Calculations with SevenNet at the SevenNet-0 level supply the defect formation energy and maximum shift of a host atom of the 13 point defects in crystals that contain oxygen assembled in the table.

```
crystal,crystal structure,defect,defect formation energy (eV),max. shift of a host atom (Å)
CuBiSeO,P4/nmm,"Bi-on-Cu antisite, cell of 32 atoms",1.48,0.310
SiPbO3,cubic perovskite,"Si-on-Pb antisite, cell of 40 atoms",2.21,0.060
MgIr2O4,spinel,"Mg vacancy, cell of 27 atoms",1.89,0.358
YTaGe2O8,I-4m2,"O vacancy (site 1 of 2), cell of 35 atoms",3.24,0.385
CsBe2BO3F2,R32,"Be interstitial, cell of 37 atoms",2.64,1.041
ZrHfTiGeO8,I-4,"Zr-on-Ge antisite, cell of 60 atoms",-4.06,0.206
LaBeSbO,P4/nmm,"La vacancy, cell of 31 atoms",6.18,0.288
In2O3,Ia-3,"In vacancy (site 1 of 2), cell of 39 atoms",7.75,0.247
ZrHfO4,P-4m2,"Zr interstitial, −0.75% biaxial strain in the (001) plane, cell of 25 atoms",5.71,0.390
TaNbAl2O8,Cm,"Al vacancy (site 1 of 2), cell of 35 atoms",12.05,0.235
Sr2TiNbO6,P4/mmm,"O vacancy (next to 2 Ti), cell of 29 atoms",5.30,0.231
BeO,wurtzite,"O vacancy, cell of 35 atoms",3.15,0.177
Ca3Cu2Cl2O4,I4/mmm,"F interstitial, cell of 45 atoms",-1.64,0.450
```

Knowing the defect formation energy of a crystal in this set says little about its maximum shift of a host atom, since the two vary without any evident pattern.